I ran rev-vdW-DF2 calculations in VASP for 15 crystals of space group P-6m2 that contain tellurium and collected their lattice parameter a and formation energy in the table below.

```
crystal,a (Å),formation energy (eV/atom)
CdSnTeSe,4.95,-0.2268
ZnPbTe2,4.35,-0.1605
AlInTe2,4.21,-0.3179
ZnGeTeSe,4.17,-0.0500
GeSnTeSe,3.93,-0.1452
ZrTeSe,3.78,-0.9826
HfMoTe4,3.69,-0.4254
ReSnTe4,3.69,0.1387
PtMoTe4,3.65,-0.1282
TaMoTe4,3.61,-0.2749
NbWTe4,3.60,-0.2365
ReMoTe4,3.59,-0.0137
NbW3Te8,3.57,-0.1423
VCrTe4,3.53,-0.1807
Mo2Te3S,3.44,-0.3936
```

In this set, knowing the lattice parameter a of a crystal tells me little about its formation energy. Of all entries, CdSnTeSe comes out with the largest lattice parameter a (4.95 Å). The smallest lattice parameter a is that of Mo2Te3S, at 3.44 Å. The 4 crystals that contain selenium have a mean lattice parameter a of 4.21 Å, the others one of 3.72 Å.